# Density and minimum optical phonon frequency, calculated for crystals that contain antimony

We calculated density and minimum optical phonon frequency for 11 crystals that contain antimony with LDA, running CP2K 2026.2. The values follow.

| crystal | structure | density (g/cm³) | min. optical phonon at Γ (cm⁻¹) |
|---|---|---|---|
| NiSb | NiAs type | 9.0 | 137.54 |
| SnSb | P6/mmm | 7.4 | 25.94 |
| Ge2BiSbTe5 | R3m | 6.9 | 28.56 |
| Ga3BiSbP | P3m1 | 6.1 | 34.29 |
| AlSb | Cmcm | 5.4 | 71.39 |
| AlGa3Sb4 | P-4m2 | 5.4 | 47.47 |
| B2SbN3 | P6_3/mcm | 4.9 | -134.85 |
| Ca2InSb | Amm2 | 4.7 | 45.06 |
| AlSbAsP | P3m1 | 4.0 | 36.80 |
| Al4SbAs3 | R3m | 4.0 | 49.20 |
| Al2SbP | P-4m2 | 3.6 | 97.65 |

Across these crystals, density and minimum optical phonon frequency appear unrelated. LDA usually underestimates volumes slightly and therefore overestimates densities slightly. Phonon frequencies below zero in the table are imaginary ones. Their presence means the structure does not hold in this form.